Calculated effective electron mass and minimum direct gap are given for 9 crystals of space group P4/mmm. The calculations used mBJ and were run in VASP. All calculations used geometries relaxed beforehand with r2SCAN. Mean atomic masses follow from the formula of each crystal and are not results of the calculations.

\begin{tabular}{lrrr}
\hline
crystal & mean atomic mass (u) & electron mass (mₑ) & minimum direct gap (eV) \\
\hline
BaHf2SnO6 & 71 & 0.78 & 3.93 \\
Ba3HfTi2O9 & 55 & 0.91 & 2.85 \\
Sr2ZrHfO6 & 54 & 0.63 & 4.90 \\
Ba3Ti2SnO9 & 51 & 0.90 & 2.88 \\
Sr3Zr2HfO9 & 51 & 0.63 & 4.82 \\
Ca2ZrHfO6 & 45 & 0.65 & 4.90 \\
Mg2ZrHfO6 & 41 & 0.41 & 3.44 \\
SrCaZr2O6 & 41 & 0.61 & 4.72 \\
Sr2NbAlO6 & 39 & 0.52 & 1.88 \\
\hline
\end{tabular}

Crystals with a larger effective electron mass tend to have a higher mean atomic mass as well, though not in every case. The tendency does not hold for Ba3Ti2SnO9 compared with Sr2ZrHfO6. With a larger effective electron mass (0.90 mₑ, against 0.63 mₑ for Sr2ZrHfO6), Ba3Ti2SnO9 has a lower mean atomic mass, 51 u against 54 u.

The largest effective electron mass in the table belongs to Ba3HfTi2O9 (0.91 mₑ), the smallest to Mg2ZrHfO6 (0.41 mₑ). A mean effective electron mass of 0.86 mₑ is found for the 3 crystals that contain barium, and one of 0.57 mₑ for the rest.